## Minimum optical phonon frequency, birefringence, band gap and maximum zone-centre phonon frequency without LO shift of crystals that contain bromine

We ran PBE calculations in Quantum ESPRESSO 7.5 for 19 crystals that contain bromine, and the table gives their minimum optical phonon frequency, birefringence, band gap and maximum zone-centre phonon frequency without LO shift.

| crystal | structure | min. optical phonon at Γ (cm⁻¹) | birefringence, extraordinary less ordinary index | band gap (eV) | max. phonon at Γ, no LO shift (cm⁻¹) |
|---|---|---|---|---|---|
| SrBrF | P4/nmm | 83.33 | −0.042 | 5.009 | 278.2 |
| LiBr | wurtzite | 46.01 | 0.009 | 4.911 | 323.6 |
| BaBrF | P4/nmm | 69.79 | −0.025 | 4.868 | 250.3 |
| Cs3BrCl2 | P-3m1 | 46.31 | −0.003 | 4.737 | 94.2 |
| K2BrCl | P4/mmm | 49.42 | −0.003 | 4.619 | 130.8 |
| BaBr2 | fluorite | 86.08 | 0.000 | 4.537 | 97.8 |
| Cs2BrCl | P4/mmm | 29.40 | −0.003 | 4.482 | 111.9 |
| Rb3BrCl2 | P-3m1 | 59.09 | −0.003 | 4.448 | 106.7 |
| BaBrCl | P4/nmm | 38.83 | 0.025 | 4.407 | 189.3 |
| Cs2BrF | P4/mmm | −61.15 | −0.003 | 4.329 | 131.7 |
| Na3LiBr4 | P-43m | 41.40 | 0.000 | 4.246 | 269.9 |
| Na2BrCl | R-3m | 83.79 | −0.006 | 4.149 | 197.3 |
| SrBr2 | fluorite | 95.10 | 0.000 | 4.135 | 107.2 |
| RbKIBr | P4/mmm | 29.19 | −0.002 | 3.992 | 102.0 |
| Ba3CaBr8 | Pm-3m | −32.86 | 0.000 | 3.866 | 126.6 |
| KBrO3 | R3m | 66.25 | −0.143 | 3.840 | 757.6 |
| CsCdBr3 | P6_3/mmc | 14.22 | 0.075 | 2.916 | 167.6 |
| Cs2PtBr6 | Fm-3m | 32.02 | 0.000 | 1.403 | 218.4 |
| K2PtBr6 | Fm-3m | −25.85 | 0.000 | 1.121 | 225.6 |

The maximum zone-centre phonon frequency without LO shift ranges from 94.2 cm⁻¹ for Cs3BrCl2 up to 757.6 cm⁻¹ for KBrO3. Knowing the maximum zone-centre phonon frequency without LO shift of a crystal in this table tells little about its birefringence.

One point on the frequencies listed: a negative number marks an imaginary frequency, and that means the crystal is not stable in the structure shown.